The table contains 9 crystals of space group R-3m together with their longitudinal speed of sound and bulk modulus, which were calculated with PET-OMAD-S in UPET 0.3.1.

```
crystal   longitudinal speed of sound (km/s)  bulk modulus (GPa)
ScAlN2                                  9.95              225.56
Ti4NbN5                                 8.88              279.57
LuZr2B6                                 8.03              229.36
Hf3Si3N8                                7.36              244.33
CuScO2                                  6.32              142.84
Ni3O2                                   4.67              112.03
TaWGe2                                  4.18              172.68
YTlS2                                   3.83               50.07
HfCu                                    3.52              106.47
```

Ti4NbN5 had the highest bulk modulus of all the crystals, 279.57 GPa, whereas the bulk modulus of YTlS2 was the lowest, 50.07 GPa. When the crystals were compared, those with a higher longitudinal speed of sound mostly also had a higher bulk modulus.

ScAlN2 and Hf3Si3N8 went against this. With 9.95 km/s, ScAlN2 had a higher longitudinal speed of sound than Hf3Si3N8, which had 7.36 km/s. Even so, the bulk modulus of ScAlN2, 225.56 GPa, was lower than that of Hf3Si3N8, 244.33 GPa. The mean bulk modulus was 249.82 GPa for the 3 crystals that contain nitrogen and 135.58 GPa for the remaining ones.